The following values of maximum gap near the Fermi level and distance to the site's neighbours were calculated for 11 selenium-doped crystals that contain oxygen with r2SCAN, using the unnamed code.

```
crystal    crystal structure                      defect  max. gap near the Fermi level (eV)  mean distance to neighbours (Å)
Li2O                    Pnma  Se-doped, cell of 48 atoms                                 5.7                           2.3423
Ba2LaRuO6                P-1  Se-doped, cell of 40 atoms                                 0.9                           2.3986
GeO2                P4_2/mnm  Se-doped, cell of 48 atoms                                 2.2                           1.9946
InCuO2                  R-3m  Se-doped, cell of 28 atoms                                 0.7                           2.1049
NbAlO4                  C2/m  Se-doped, cell of 48 atoms                                 2.8                           2.2830
TiO2                P4_2/mnm  Se-doped, cell of 48 atoms                                 1.6                           2.4213
MgAl2O4               spinel  Se-doped, cell of 56 atoms                                 4.6                           2.3588
Ac2BrClO2               P4mm  Se-doped, cell of 24 atoms                                 3.5                           3.6651
Mg2SiO4               spinel  Se-doped, cell of 28 atoms                                 2.9                           2.1261
SrAl4O7                 C2/c  Se-doped, cell of 24 atoms                                 3.9                           2.3726
SrZrO3                  Pnma  Se-doped, cell of 40 atoms                                 3.4                           2.5032
```

In these data, the distance to the site's neighbours gives no clear indication of the maximum gap near the Fermi level. The maximum gap near the Fermi level ranges from 0.7 eV for Se-doped InCuO2 to 5.7 eV for Se-doped Li2O. The distance to the site's neighbours of Se-doped Ba2LaRuO6 (2.3986 Å) is close to that of Se-doped MgAl2O4 (2.3588 Å), whereas the maximum gap near the Fermi level differs markedly, at 0.9 eV and 4.6 eV.